This table gives the density, formation energy and mean nearest-neighbour distance of 7 crystals that contain hafnium. The values come from PBEsol calculations run in the unnamed code.

| crystal | structure | density (g/cm³) | formation energy (eV/atom) | mean nearest-neighbour distance (Å) |
|---|---|---|---|---|
| Zr3Hf4IrSi8 | Pm | 8.9 | -0.83 | 2.55 |
| Zr2HfWO8 | P-4m2 | 8.8 | -2.98 | 2.08 |
| HfTiGe2O6 | I4mm | 6.0 | -2.28 | 1.95 |
| Hf3Ni2Si3 | Cmcm | 10.3 | -0.94 | 2.43 |
| Hf2TiC3 | Cmmm | 10.6 | -0.93 | 2.23 |
| HfNb3O8 | R-3m | 7.9 | -2.68 | 2.12 |
| HfZnCu2Se4 | I-42m | 6.4 | -0.57 | 2.42 |

The formation energy mostly rises with the mean nearest-neighbour distance. Crystals with a larger mean nearest-neighbour distance usually show a higher formation energy. Against the trend, the formation energy of Zr3Hf4IrSi8 is lower than that of HfZnCu2Se4, at -0.83 eV/atom against -0.57 eV/atom. This holds although the mean nearest-neighbour distance of Zr3Hf4IrSi8 is larger, at 2.55 Å against 2.42 Å. The mean nearest-neighbour distance ranges from 1.95 Å for HfTiGe2O6 to 2.55 Å for Zr3Hf4IrSi8.